Crystals that contain tantalum: density, shear modulus, volume per atom and Debye temperature

For 14 crystals that contain tantalum we compute the density, shear modulus, volume per atom and Debye temperature with PET-MAD-S 1.6, using UPET, and collect the results in the table below.

| crystal | density (g/cm³) | shear modulus (GPa) | volume per atom (Å³) | elastic Debye temperature (K) |
|---|---|---|---|---|
| TaNbN2 (C2) | 10.925 | 171.93 | 11.47 | 580.5 |
| TiTa2NbC4 (P2/m) | 10.484 | 163.88 | 10.90 | 587.7 |
| TaRh3 (Cu3Au type) | 14.050 | 143.43 | 14.47 | 433.4 |
| Ta3MoC4 (Pm-3m) | 13.073 | 143.04 | 10.91 | 494.6 |
| TaMoC2 (P-6) | 10.862 | 136.17 | 11.50 | 521.2 |
| Ta4CN (P-3) | 15.330 | 128.84 | 13.54 | 403.6 |
| Ta4CN (P312) | 15.313 | 125.59 | 13.55 | 398.9 |
| Hf4TaN5 (I4/mmm) | 14.009 | 109.82 | 11.44 | 413.3 |
| TaNb5P6 (Cm) | 7.216 | 98.38 | 15.94 | 485.3 |
| Ta2WMoCN (P2/m) | 14.320 | 93.75 | 12.90 | 364.9 |
| Ta3W4 (R3) | 18.126 | 83.04 | 16.73 | 278.7 |
| Ti2Ta2Si3Ge (Pm) | 8.113 | 74.90 | 15.72 | 402.5 |
| Ta3W (Fm-3m) | 17.311 | 42.70 | 17.43 | 203.6 |
| TaNbSe8 (P422) | 6.537 | 35.82 | 23.01 | 269.5 |

As a rule, though not without exception, the crystals with the higher shear modulus also show the higher Debye temperature. One exception concerns Ta4CN (P-3) and TaNb5P6: Ta4CN (P-3) has the higher shear modulus, 128.84 GPa compared with 98.38 GPa, but its Debye temperature, 403.6 K, is lower than the 485.3 K of TaNb5P6. A mean shear modulus of 73.16 GPa characterizes the 3 crystals that contain tungsten, compared with 121.07 GPa for the others.